## Crystals of space group Pm-3m: minimum optical phonon frequency, volume per atom and maximum zone-centre phonon frequency without LO shift from calculation

The minimum optical phonon frequency, volume per atom and maximum zone-centre phonon frequency without LO shift shown for these 13 crystals of space group Pm-3m are calculated values, obtained with r2SCAN in the unnamed code.

| crystal | min. optical phonon at Γ (cm⁻¹) | volume per atom (Å³) | max. phonon at Γ, no LO shift (cm⁻¹) |
|---|---|---|---|
| SnPb3O | −61 | 25.7 | 69 |
| Al3InSe4 | 42 | 21.6 | 180 |
| Y3CuN | 60 | 21.2 | 375 |
| YSc3N | 161 | 20.0 | 274 |
| Zr4Se3S | −157 | 19.9 | 231 |
| Pd3RuSi8 | 101 | 15.5 | 384 |
| CaCd3O4 | 102 | 13.2 | 402 |
| ZrIn3N4 | 123 | 12.8 | 473 |
| Sc3TiN4 | 225 | 10.8 | 578 |
| EuB6 | 149 | 10.2 | 1255 |
| LaB6 | 191 | 10.2 | 1258 |
| Ti4C3N | 293 | 9.9 | 614 |
| TiMo3N4 | −352 | 9.9 | 445 |

Sorting the table by volume per atom reveals a broad trend: crystals with a larger volume per atom mostly have a lower maximum zone-centre phonon frequency without LO shift. The rule does not hold for every pair. Y3CuN has a larger volume per atom than Zr4Se3S (21.2 Å³ against 19.9 Å³), yet a higher maximum zone-centre phonon frequency without LO shift (375 cm⁻¹ against 231 cm⁻¹). The same holds for Sc3TiN4 compared with TiMo3N4. Although Sc3TiN4 has a larger volume per atom (10.8 Å³ versus 9.9 Å³), its maximum zone-centre phonon frequency without LO shift of 578 cm⁻¹ is higher than the value of 445 cm⁻¹ for TiMo3N4. In the table, negative phonon frequencies stand for imaginary ones. An imaginary frequency means the structure is not stable in this form.